Crystals that contain lead: transverse speed of sound and heat capacity at 300 K

Listed below are the transverse speed of sound and heat capacity at 300 K of 14 crystals that contain lead. All values were obtained from PBEsol calculations in VASP.

```
crystal	transverse speed of sound (km/s)	isobaric heat capacity at 300 K (J/(K·mol of atoms))
SnPb3Te4 (Pm-3m)	1.88	25.8
YZnPb (half-Heusler)	1.41	25.6
SrPb (Cmcm)	1.62	25.5
PbSe (rock salt)	1.90	25.4
Pd3Pb (Cu3Au type)	2.04	25.1
SrPb3S4 (Pm-3m)	2.16	25.0
CaPbSe2 (P4/mmm)	2.19	24.9
MgPb2SeS2 (P-3m1)	2.13	24.8
Ge2SnPb (P-4m2)	1.89	24.1
Mg8Ge3Pb (Pm-3m)	3.14	23.8
Y3PbC (Pm-3m)	3.01	23.3
Si3Pb (Fmm2)	2.48	21.8
CaMo2PbO8 (I-4)	2.33	19.7
Ta2PbO6 (P-31m)	2.30	19.5
```

For most pairs of crystals in the table, the one with the higher heat capacity at 300 K has the lower transverse speed of sound. One deviation concerns Mg8Ge3Pb and Ta2PbO6: with 23.8 J/(K·mol of atoms) against 19.5 J/(K·mol of atoms), Mg8Ge3Pb has the higher heat capacity at 300 K, yet its transverse speed of sound, 3.14 km/s, is higher than the 2.30 km/s of Ta2PbO6.